The table lists density and mean nearest-neighbour distance for 14 crystals of space group Pnma that contain carbon. All values were calculated with PBEsol in VASP 6.6.1.

| crystal | density (g/cm³) | mean nearest-neighbour distance (Å) |
|---|---|---|
| CsCSN | 3.1 | 1.7848 |
| CsTeCN | 4.0 | 1.8884 |
| PbCO3 | 6.7 | 1.5528 |
| Zr2CN | 7.0 | 2.3054 |
| Cr3C | 7.4 | 2.0151 |
| Fe3C | 8.3 | 1.9481 |
| Mn3C | 8.3 | 1.9503 |
| Ni3C | 8.7 | 1.9181 |
| Co3C | 9.0 | 1.9289 |
| HfVC | 9.9 | 2.0871 |
| HfCrC | 10.4 | 2.0480 |
| HfMoC | 11.4 | 2.1486 |
| HfWC | 15.1 | 2.1558 |
| W3C | 18.2 | 2.1691 |

Crystals with a larger mean nearest-neighbour distance mostly have a higher density too. Zr2CN and Co3C go against this. The mean nearest-neighbour distance of Zr2CN is larger, 2.3054 Å against 1.9289 Å. Yet its density is lower, 7.0 g/cm³ against 9.0 g/cm³. Zr2CN has the largest mean nearest-neighbour distance in the table, 2.3054 Å. PbCO3 has the smallest mean nearest-neighbour distance, 1.5528 Å.